Table of density, shear modulus and transverse speed of sound for crystals that contain platinum

The table lists density, shear modulus and transverse speed of sound for 15 crystals that contain platinum, calculated with SevenNet-0 in SevenNet. The mean atomic mass column comes from the formula, not from the calculations.

\begin{tabular}{lrrrrr}
\hline
crystal & structure & density (g/cm³) & shear modulus (GPa) & mean atomic mass (u) & transverse speed of sound (km/s) \\
\hline
MgPd2Pt5 & I4/mmm & 16.1 & 44 & 152 & 1.6 \\
MnFe2Ni2Pt3 & Cmmm & 14.0 & 45 & 109 & 1.8 \\
MnFe2NiPt2 & P4/mmm & 13.8 & 67 & 103 & 2.2 \\
NiCu3Pt2 & Cm & 13.6 & 56 & 107 & 2.0 \\
GaPt2Sb & Pmn2\_1 & 13.1 & 19 & 145 & 1.2 \\
Co2NiPt & Pmmm & 12.7 & 78 & 93 & 2.5 \\
Fe2PdPt & Pmmm & 12.4 & 61 & 103 & 2.2 \\
NbCo2Pt & P4/mmm & 12.4 & 52 & 101 & 2.1 \\
Cu2AgPt & P2/m & 12.3 & 43 & 108 & 1.9 \\
MnFeCoPt & Pmmm & 12.2 & 64 & 91 & 2.3 \\
PdPt7Si7Ge & Pm & 11.6 & 20 & 109 & 1.3 \\
Cu3AgPt & R3m & 11.6 & 39 & 99 & 1.8 \\
NiCu5AgPt & Pmm2 & 10.9 & 42 & 85 & 2.0 \\
Ni2PdPtGe4 & Pm & 9.7 & 27 & 89 & 1.7 \\
Ti4Ni3PtGe4 & P-43m & 7.4 & 31 & 71 & 2.1 \\
\hline
\end{tabular}

- Co2NiPt has the highest transverse speed of sound at 2.5 km/s. GaPt2Sb has the lowest transverse speed of sound at 1.2 km/s.
- A higher shear modulus generally goes with a higher transverse speed of sound here, though not in every case.
- Compare MnFe2Ni2Pt3 and Ti4Ni3PtGe4. MnFe2Ni2Pt3 has a higher shear modulus (45 GPa vs 31 GPa), but its transverse speed of sound is lower: 1.8 km/s vs 2.1 km/s.
- Mean transverse speed of sound: 2.3 km/s for the 3 crystals that contain cobalt, 1.8 km/s for the others.